### Densities of states near the Fermi level of crystals of space group P3m1

For 10 crystals of space group P3m1 we calculated the densities of states near the Fermi level with r2SCAN, using VASP, and the results are collected in the following table. All structures used here had first been relaxed with PBE+D3(BJ). We list the mean atomic mass for reference. It is worked out from the formula, not from the calculations.

| crystal | DOS within 0.2 eV of the Fermi level (states/eV per atom) | mean atomic mass (u) |
|---|---|---|
| PtMoTe2Se2 | 0.435 | 117.4 |
| NbBi2SbCl2 | 0.522 | 117.3 |
| Sn2Te3Se | 0.500 | 116.5 |
| GaIn2Te4 | 0.468 | 115.7 |
| TaMoTe2S2 | 0.561 | 99.4 |
| ReWTeS3 | 0.410 | 99.0 |
| TaSbAs2Cl2 | 0.745 | 87.2 |
| NbSnSe2S2 | 0.544 | 72.3 |
| Zr2TeS3 | 0.417 | 67.7 |
| ZrHfNbS6 | 0.280 | 61.7 |

- Sorting by density of states near the Fermi level leaves the mean atomic mass without a clear pattern.
- Of the crystals in the table, TaSbAs2Cl2 has the highest density of states near the Fermi level, at 0.745 states/eV per atom, and ZrHfNbS6 has the lowest density of states near the Fermi level, at 0.280 states/eV per atom.
- The density of states near the Fermi level is almost identical for ReWTeS3 and Zr2TeS3, 0.410 states/eV per atom against 0.417 states/eV per atom, yet their mean atomic masses differ clearly, 99.0 u against 67.7 u.